## Single layers: mean nearest-neighbour distance and band gap

Each row gives one of 9 single layers. The columns hold the mean nearest-neighbour distance and band gap, as calculated with LDA in CP2K 2026.2.

```
crystal       mean nearest-neighbour distance (Å)  band gap (eV)
CuO                                         1.916            0.0
Bi2Sb4Te3Se6                                2.850            0.7
MoSnSe4                                     2.545            0.0
Bi2Sb2Se5S                                  2.805            0.6
FeTe2C2N2                                   1.514            0.9
GaTlSe2                                     2.556            0.7
Ga3P2N                                      1.967            1.1
PbSnS2                                      2.572            1.3
ScGaS3                                      2.312            1.0
```

Knowing the mean nearest-neighbour distance of a crystal in this table says little about its band gap.